### Crystals of space group P-42m compared by band gap, density and mean nearest-neighbour distance

For 15 crystals of space group P-42m, band gap, density and mean nearest-neighbour distance were calculated with r2SCAN in VASP and are tabulated below. The mean atomic mass is not a calculated result but follows from the formula.

| crystal | mean atomic mass (u) | band gap (eV) | density (g/cm³) | mean nearest-neighbour distance (Å) |
|---|---|---|---|---|
| Cd4TeSe2S | 96 | 0.9 | 5.4 | 2.63 |
| BaCa3Zr4O12 | 41 | 4.3 | 5.0 | 2.18 |
| MgCd5As4 | 89 | 0.0 | 5.8 | 2.73 |
| NaCaYCu2S4 | 45 | 1.6 | 3.2 | 2.54 |
| AlGa2InP4 | 51 | 1.8 | 3.9 | 2.39 |
| CaZn6CdS8 | 50 | 2.5 | 3.9 | 2.39 |
| AlGaIn2P4 | 56 | 1.6 | 4.1 | 2.42 |
| MgZn2As2P4 | 48 | 0.0 | 3.8 | 2.47 |
| Si5GeSn2 | 56 | 0.4 | 3.9 | 2.45 |
| GeSnPb6 | 179 | 0.0 | 7.7 | 2.86 |
| Li2VCuS4 | 32 | 1.4 | 2.3 | 2.26 |
| Na2HgI4 | 108 | 2.3 | 4.1 | 2.92 |
| Zn3Cd3As4 | 83 | 0.0 | 6.0 | 2.61 |
| AlGa2InAs4 | 73 | 0.9 | 5.0 | 2.49 |
| AlGa2InSb4 | 96 | 0.5 | 5.2 | 2.69 |

Crystals with a higher mean atomic mass mostly have a higher density as well. Si5GeSn2 and BaCa3Zr4O12 run against this trend. The mean atomic mass of Si5GeSn2 is higher (56 u against 41 u), but its density is lower (3.9 g/cm³ against 5.0 g/cm³). Si5GeSn2 has heavier atoms than BaCa3Zr4O12, yet a lower density. The reason is its volume per atom of 23.8 Å³, compared with 13.6 Å³. The trend also fails for Na2HgI4 versus Zn3Cd3As4, where the higher mean atomic mass of Na2HgI4 (108 u vs. 83 u) is accompanied by a lower density (4.1 g/cm³ vs. 6.0 g/cm³). More room per atom (43.6 Å³, against 23.0 Å³ for Zn3Cd3As4) makes Na2HgI4 the less dense crystal, despite its heavier atoms. Down the group, the density rises at each step: AlGa2InP4 3.9 g/cm³, AlGa2InAs4 5.0 g/cm³, AlGa2InSb4 5.2 g/cm³. GeSnPb6 has the highest density (7.7 g/cm³), Li2VCuS4 the lowest (2.3 g/cm³).